Calculated maximum gap near the Fermi level and maximum atomic spin moment for point defects in crystals that contain oxygen

We calculated maximum gap near the Fermi level and maximum atomic spin moment for 11 point defects in crystals that contain oxygen with SCAN, using VASP, and put the results in the table below. The atomic positions and cells were relaxed with PBEsol first.

```
crystal    crystal structure                                             defect  max. gap near the Fermi level (eV)  max. spin moment of an atom (μB)
SiGe3O8                 C2/m         Ge vacancy (site 2 of 2), cell of 35 atoms                                2.51                             0.566
La2TaNbO8                 C2                          N-doped, cell of 24 atoms                                2.46                             0.534
HfO2                  P2_1/c                                            12.5% N                                2.93                             0.504
ZrHfO4                 P-4m2       25% N, −1% biaxial strain in the (001) plane                                2.31                             0.502
SnSiO4                   I-4                                            12.5% F                                1.39                             0.456
ScNbGe2O8                I-4  Nb-on-Ge antisite (site 2 of 2), cell of 24 atoms                                2.89                             0.448
Si3GeO8                 C2/m         Si vacancy (site 1 of 2), cell of 35 atoms                                4.19                             0.420
Pb2CBr2O3             P4/mbm                         Se-doped, cell of 32 atoms                                2.29                             0.407
NaAuO2                  Cmcm                       Au vacancy, cell of 31 atoms                                1.39                             0.376
CdCO3                   R-3c                                              25% B                                2.95                             0.222
MgTiB2O6                 R-3                Mg-on-Ti antisite, cell of 40 atoms                                2.98                             0.182
```

There's no obvious trend connecting maximum gap near the Fermi level with maximum atomic spin moment in these data. Averaged over the 3 crystals that contain germanium, maximum gap near the Fermi level comes to 3.20 eV. For all the others it's 2.34 eV. HfO2 with 12.5% N and CdCO3 with 25% B show that matching maximum gap near the Fermi level doesn't mean matching maximum atomic spin moment: 2.93 eV and 2.95 eV for maximum gap near the Fermi level, but 0.504 μB and 0.222 μB for maximum atomic spin moment.